## A table of crystals of three elements with density and mean nearest-neighbour distance

This table lists 10 crystals of three elements. For each one it gives the density and mean nearest-neighbour distance. All values were calculated with PBEsol in GPAW.

```
crystal,density (g/cm³),mean nearest-neighbour distance (Å)
Ta2Nb3N5 (Cm),11.11,2.2104
Zn3Ga2Ag3 (P-6m2),8.78,2.7819
ZrZnNi4 (F-43m),8.70,2.4893
ScNiO3 (P4mm),4.83,1.9030
YAlGa (Cmcm),5.07,2.7768
Mg2ReB6 (P6/mmm),6.10,1.9659
BiSbTe3 (Cc),7.42,2.9305
Sn2SeS (P2_1/m),5.88,2.6716
Ta2NbC3 (P-3m1),12.39,2.2163
CsPb2Cl5 (I4/mcm),5.09,2.8939
```

In this set of crystals, the mean nearest-neighbour distance and the density don't show a clear connection. Compare Zn3Ga2Ag3 and YAlGa. The mean nearest-neighbour distance is almost the same, 2.7819 Å and 2.7768 Å. The density isn't: 8.78 g/cm³ against 5.07 g/cm³. The density runs from 4.83 g/cm³ for ScNiO3 up to 12.39 g/cm³ for Ta2NbC3.